Calculated band gaps for crystals that contain scandium

Below are the band gaps of 15 crystals that contain scandium. We calculated them with PBEsol, using GPAW. Structural relaxation was done first, with PBE, not with the method used for the values here. Bear in mind that the mean atomic mass is not a computed value. The formula fixes it.

\begin{tabular}{lrrr}
\hline
crystal & structure & mean atomic mass (u) & band gap (eV) \\
\hline
Lu2ScTl9 & P-3m1 & 186.2 & 0.000 \\
ScRe6Sn6 & P6/mmm & 144.2 & 0.000 \\
Sc2GaBi3 & P-6m2 & 131.1 & 0.000 \\
Lu2ScGa9 & P-3m1 & 85.2 & 0.000 \\
ScTaPb2S6 & C2/m & 83.3 & 0.570 \\
Sc2TaNbRu4Si4 & Pm & 73.4 & 0.000 \\
La2ScTiO6 & P4/mmm & 46.7 & 0.000 \\
YSc2InN4 & P4mm & 43.7 & 0.376 \\
Sc2GaInN4 & P3m1 & 41.3 & 1.276 \\
ScP & rock salt & 38.0 & 0.000 \\
ScGa3O6 & R3 & 35.0 & 2.986 \\
ScGa3O6 & Cm & 35.0 & 2.433 \\
Y2ScAlO6 & Cm & 34.6 & 3.737 \\
ScNbO4 & P-4m2 & 33.6 & 1.835 \\
Sc2GaN3 & P3m1 & 33.6 & 1.971 \\
\hline
\end{tabular}

For the 5 crystals that contain oxygen, the band gap averages 2.198 eV. For all the others it averages 0.419 eV. Compare the band gap with the mean atomic mass. In most cases the crystal whose band gap is larger has the lower mean atomic mass. ScTaPb2S6 is an exception. Its band gap is larger than that of ScP (0.570 eV against 0.000 eV). Yet its mean atomic mass is higher: 83.3 u against 38.0 u.